### Point defects in crystals that contain sodium: maximum shift of a host atom, gap between filled and empty levels and defect formation energy

Here is what I got for 10 point defects in crystals that contain sodium. The table lists their maximum shift of a host atom, gap between filled and empty levels and defect formation energy, all calculated with r2SCAN in VASP.

| crystal | crystal structure | defect | max. shift of a host atom (Å) | gap between filled and empty levels (eV) | defect formation energy (eV) |
|---|---|---|---|---|---|
| NaMgBO3 | C2/c | Mg-on-Na antisite, cell of 36 atoms | 0.18 | 0.00 | 2.773 |
| NaAgSe | P4/nmm | Ag-on-Na antisite, cell of 24 atoms | 0.12 | 0.39 | 1.728 |
| Na2Zn2O3 | P2_1/c | O vacancy (6-fold site), cell of 27 atoms | 0.55 | 2.07 | 4.343 |
| Na3ClO | Pm-3m | O vacancy, cell of 34 atoms | 0.07 | 1.55 | 5.576 |
| Na3BiO4 | P2/c | Na vacancy (site 3 of 3), cell of 31 atoms | 0.22 | 0.65 | 4.572 |
| Na3AgS2 | Ibam | Ag-on-Na antisite (site 1 of 2), cell of 24 atoms | 0.11 | 2.32 | 1.968 |
| NaHS | P2_1/m | Na vacancy, cell of 35 atoms | 0.54 | 0.00 | 3.666 |
| NaSi2 | P4_132 | Na vacancy, cell of 23 atoms | 0.12 | 0.00 | 1.978 |
| NaCuSe | P4/nmm | Se vacancy, cell of 23 atoms | 1.17 | 1.09 | 2.839 |
| Na2SrCdSb2 | Pmc2_1 | Sb vacancy (next to 2 Cd, 6 Na and 1 Sr), cell of 23 atoms | 0.38 | 0.00 | 2.317 |

The defect formation energy tells you little about the maximum shift of a host atom in this table. I don't see a consistent pattern. Of all the entries, the Se vacancy in NaCuSe comes out with the largest maximum shift of a host atom (1.17 Å), while the smallest maximum shift of a host atom belongs to the O vacancy in Na3ClO (0.07 Å).